Table of minimum direct gaps for crystals that contain gallium

This table covers 12 crystals that contain gallium. Its columns give the minimum direct gaps. The numbers come from LDA calculations run in SIESTA. Keep in mind how the structures were prepared. They were relaxed earlier with r2SCAN. One column is different from the others. The mean atomic mass comes from the formula, not from the calculations.

| crystal | structure | mean atomic mass (u) | minimum direct gap (eV) |
|---|---|---|---|
| GaAl3N4 | R3m | 25.8 | 3.354 |
| ScGaN2 | R-3m | 35.7 | 1.142 |
| Al4Ga2AsP5 | Cm | 39.8 | 1.587 |
| AlGa4InN6 | Cm | 42.1 | 1.834 |
| Li3AlGa2Se3S3 | Cm | 43.4 | 1.025 |
| Al5GaAs3P3 | P3m1 | 43.5 | 1.645 |
| GaP | wurtzite | 50.3 | 1.246 |
| AlGa4As5 | Imm2 | 68.0 | 0.660 |
| Al2Ga3Sb4As | Imm2 | 82.5 | 0.236 |
| GaIn3Te2Se2 | C2 | 103.4 | 0.280 |
| Ga4I7 | R-3m | 106.1 | 0.640 |
| GaTlSe2 | I4/mcm | 108.0 | 0.396 |

The minimum direct gap is largest for GaAl3N4. Its value is 3.354 eV. The minimum direct gap is smallest for Al2Ga3Sb4As. Its value is 0.236 eV. The mean atomic mass and the minimum direct gap tend to move in opposite directions. Where the mean atomic mass is higher, the minimum direct gap is usually smaller. A few crystals may not follow this. The trend has exceptions, and Al5GaAs3P3 and ScGaN2 are one example. Al5GaAs3P3 has a higher mean atomic mass than ScGaN2 (43.5 u versus 35.7 u). Still, the minimum direct gap of Al5GaAs3P3 is larger (1.645 eV versus 1.142 eV). The table contains 3 crystals that contain nitrogen. For these, the mean minimum direct gap comes to 2.110 eV. For all others it comes to 0.857 eV.